Using r2SCAN+D3(BJ) within VASP, we calculated the change in volume per atom, distance to the site's neighbours and density of states near the Fermi level of 6 point defects in crystals that contain carbon. The results are collected in the table.

```
crystal    crystal structure                      defect  change in volume (%)  mean distance to neighbours (Å)  DOS within 0.4 eV of the Fermi level (states/eV per atom)
Ge6SnC                  P3m1  Sb-doped, cell of 32 atoms                 0.586                            2.371                                                       0.10
Si2GeC                 P-4m2                      25% Ga                 0.778                            2.140                                                       0.11
Si3GeSnC3               P3m1                     16.7% N                 0.814                            2.052                                                       0.16
As2TeC2                P-3m1   I-doped, cell of 35 atoms                 0.497                            2.413                                                       0.23
YCI                     C2/m                      25% Sc                -2.933                            2.500                                                       0.26
Nb2CS2                  R-3m   P-doped, cell of 35 atoms                -0.373                            2.510                                                       0.28
```

Among the crystals considered, Si3GeSnC3 with 16.7% N has the largest change in volume per atom (0.814 %), while YCI with 25% Sc has the smallest (-2.933 %). In general, the change in volume per atom is smaller where the distance to the site's neighbours is larger, although the relation is not strict. One departure from the trend concerns P-doped Nb2CS2 and YCI with 25% Sc: the distance to the site's neighbours of P-doped Nb2CS2 is larger (2.510 Å versus 2.500 Å), yet its change in volume per atom (-0.373 %) is larger than that of YCI with 25% Sc (-2.933 %).